The 19 sheets that contain selenium in the table below were calculated with PBEsol in PySCF, and for each we give the band gap, electron affinity and ionisation energy. All structures were taken from an earlier relaxation with PBE.

| crystal | band gap (eV) | electron affinity (eV) | ionisation energy (eV) |
|---|---|---|---|
| Hf3SeS5 | 1.0 | 5.2 | 6.28 |
| Si4SeS7 | 3.0 | 3.2 | 6.23 |
| SiSeS | 2.8 | 3.2 | 6.03 |
| InSe | 1.3 | 4.6 | 5.93 |
| BiSbTeSe2 | 0.7 | 5.2 | 5.92 |
| Si2Se3S | 2.7 | 3.2 | 5.85 |
| BiAsTeSe2 | 0.5 | 5.3 | 5.80 |
| SiSe2 | 2.6 | 3.2 | 5.79 |
| Mo3Se2S4 | 1.6 | 4.1 | 5.74 |
| GaIn3Te2SeS | 1.2 | 4.5 | 5.65 |
| In4Te2SeS | 1.2 | 4.5 | 5.64 |
| Ga2In2Te2SeS | 1.1 | 4.4 | 5.53 |
| Mo3Se4S2 | 1.5 | 4.0 | 5.53 |
| Ga4Te2SeS | 1.2 | 4.3 | 5.48 |
| Sc2BiSbTe4Se2 | 0.6 | 4.8 | 5.41 |
| MoSe2 | 1.5 | 3.9 | 5.37 |
| WMoSe4 | 1.5 | 3.8 | 5.30 |
| BiSb3Te4Se2 | 0.6 | 4.6 | 5.19 |
| GeSe2 | 0.5 | 4.3 | 4.74 |

On the whole, the electron affinity falls as the band gap rises. One exception is given by InSe and GeSe2: the band gap is larger for InSe (1.3 eV) than for GeSe2 (0.5 eV), while the electron affinity is larger for InSe (4.6 eV) than for GeSe2 (4.3 eV). Splitting the table, we find a mean electron affinity of 3.2 eV for the 4 crystals that contain silicon and of 4.5 eV for all others.